## Results for lead-doped crystals that contain fluorine: maximum atomic spin moment and gap between filled and empty levels

This memo covers 6 lead-doped crystals that contain fluorine. For each, maximum atomic spin moment and gap between filled and empty levels were calculated with PBEsol, using GPAW.

| crystal | crystal structure | defect | max. spin moment of an atom (μB) | gap between filled and empty levels (eV) |
|---|---|---|---|---|
| TlGeF3 | – | Pb-doped, sheet, cell of 20 atoms | 0.16 | 0.60 |
| NaHF2 | R-3m | Pb-doped, cell of 32 atoms | 0.20 | 0.48 |
| TlPF6 | R-3m | Pb-doped, cell of 32 atoms | 0.26 | 0.15 |
| AlF3 | Cmcm | Pb-doped, cell of 24 atoms | 0.32 | 0.10 |
| VOF | R-3m | Pb-doped, cell of 24 atoms | 1.82 | 0.00 |
| KCr2TlF6 | Fm-3m | Pb-doped, cell of 40 atoms | 3.55 | 0.00 |

In most cases, a larger gap between filled and empty levels goes with a smaller maximum atomic spin moment.